Crystals of space group Cmmm: mean nearest-neighbour distance, bulk modulus and shear modulus

The mean nearest-neighbour distance, bulk modulus and shear modulus tabulated here were calculated for 18 crystals of space group Cmmm. The calculations used PET-OMat-S and were run in UPET 0.3.1.

```
crystal,mean nearest-neighbour distance (Å),bulk modulus (GPa),shear modulus (GPa)
MgFeF4,2.0250,93.0,38.3
Fe2NiW2,2.5625,230.0,88.5
Mg4Ni3Ag,2.6804,83.2,32.1
Ni3PdSi8,2.3670,137.0,22.8
MgCdF4,2.0652,84.1,30.2
TaW,2.7996,236.4,71.0
TiNbMo2,2.7154,187.4,41.3
TaW3,2.7534,266.9,108.6
Al3Ni2Ru,2.5056,170.6,80.3
Pd2Ir,2.7191,204.3,82.4
TiVSi2,2.5287,145.3,59.1
Cd3SnS4,2.7630,63.4,28.6
Fe3Co2Pt,2.4945,173.4,49.3
Co2NiPt3,2.6287,176.2,95.8
Zr2ZnInNi,2.6428,106.9,54.0
MnPd7,2.7449,130.6,48.9
NaCoF4,1.9660,49.7,24.5
FeCo2Sn3,2.6324,98.3,47.2
```

At 266.9 GPa, the bulk modulus of TaW3 exceeds that of every other entry, and at 49.7 GPa, the bulk modulus of NaCoF4 is below all the rest. Crystals with a higher shear modulus tend, on the whole, to have a higher bulk modulus as well.

An exception is MgFeF4 compared with Ni3PdSi8: although the shear modulus of MgFeF4 is higher (38.3 GPa against 22.8 GPa), its bulk modulus is lower (93.0 GPa against 137.0 GPa). Splitting the table, the 3 entries that contain tungsten average 244.4 GPa in bulk modulus, compared with 126.9 GPa for the others.